The table lists the mean nearest-neighbour distance and refractive index of 8 crystals that contain oxygen. We calculate all values with PBE in Quantum ESPRESSO 7.5.

```
crystal         structure  mean nearest-neighbour distance (Å)  long-wavelength refractive index
Ta2O5                Cmmm                               1.9489                              2.31
Al2O3                 R3m                               1.8860                              1.82
Al2O3                R-3c                               1.8770                              1.81
SrHfO3   cubic perovskite                               2.2471                              2.07
Mg2ZnO3             P-3m1                               2.1279                              1.96
SiO2               P3_221                               1.6263                              1.56
GeO2               P3_221                               1.7669                              1.77
BaSb2O6             P-31m                               2.1103                              1.88
```

Most crystals follow one pattern here: the larger the mean nearest-neighbour distance, the higher the refractive index. Mg2ZnO3 does not follow this trend. Its mean nearest-neighbour distance is larger than that of Ta2O5 (2.1279 Å against 1.9489 Å), but its refractive index is lower (1.96 against 2.31). Of all the crystals here, SrHfO3 shows the largest mean nearest-neighbour distance, at 2.2471 Å, while SiO2 shows the smallest mean nearest-neighbour distance, at 1.6263 Å.